### Crystals that contain oxygen compared by band gap and formation energy

We calculate the band gap and formation energy of 9 crystals that contain oxygen. We use PBEsol and run the calculations in Quantum ESPRESSO 7.5. The table below shows the results. Mean atomic mass is a property of the formula. It is not an output of the calculations.

| crystal | structure | band gap (eV) | mean atomic mass (u) | formation energy (eV/atom) |
|---|---|---|---|---|
| Ba2NiMoO6 | Fm-3m | 0.66 | 52.5 | -2.2787 |
| WMoO5 | Pmc2_1 | 0.00 | 51.4 | -1.9163 |
| CrWO6 | P4/mmm | 0.00 | 41.5 | -1.6831 |
| Sr3LaTa3O12 | R3m | 3.25 | 59.8 | -3.1613 |
| BaSrTiSnO6 | Pmmm | 2.70 | 48.8 | -2.7660 |
| Sr2TaAlO6 | Fm-3m | 3.65 | 47.9 | -3.1843 |
| SrTiIn2O6 | R32 | 1.85 | 46.1 | -2.0734 |
| Ca2CrCl2O2 | I4/mmm | 0.32 | 33.6 | -2.2994 |
| CaTi2PbO6 | Pmm2 | 2.37 | 43.9 | -2.8064 |

At the top of the formation energy scale stands CrWO6, with -1.6831 eV/atom. At the bottom stands Sr2TaAlO6, with -3.1843 eV/atom. The table shows a trend. The band gap is usually smaller in crystals whose formation energy is higher. An exception is SrTiIn2O6 against Ca2CrCl2O2. Its formation energy is higher (-2.0734 eV/atom against -2.2994 eV/atom), yet its band gap is larger (1.85 eV against 0.32 eV). The 4 crystals that contain strontium have a mean formation energy of -2.7963 eV/atom. The others have a mean of -2.1968 eV/atom.